The minimum direct gap and volume per atom of 10 crystals of space group C222, calculated at the PBE level with VASP, are listed in the table.

```
crystal      minimum direct gap (eV)  volume per atom (Å³)
Ga6P5N                          0.75                 19.07
Mg2ZnCd3Te6                     1.17                 34.45
Si2GeS6                         1.33                 27.89
AlGa2P3                         1.71                 20.86
ZrHfTi2O8                       2.21                 13.04
ZrGe3O8                         2.31                 11.82
TiC2O6                          2.77                 11.62
HfTiGe2O8                       2.91                 12.00
ZrC2O6                          2.96                 12.66
GeC2O6                          3.99                 10.74
```

As a general tendency, crystals whose volume per atom is larger have a smaller minimum direct gap. One counterexample is found in Si2GeS6, whose volume per atom is larger than that of Ga6P5N (27.89 Å³ against 19.07 Å³) while its minimum direct gap is larger (1.33 eV against 0.75 eV). The trend is also broken by ZrC2O6 and ZrGe3O8, since the volume per atom of ZrC2O6 (12.66 Å³) is larger than that of ZrGe3O8 (11.82 Å³), while the minimum direct gap of ZrC2O6 (2.96 eV) is larger than that of ZrGe3O8 (2.31 eV). When the crystals are divided according to whether they contain oxygen, mean volumes per atom of 11.98 Å³ (for the 6 that do) and 25.57 Å³ (for the others) are obtained. Among the crystals listed, Mg2ZnCd3Te6 exhibits the largest volume per atom, at 34.45 Å³, while GeC2O6 exhibits the smallest, at 10.74 Å³.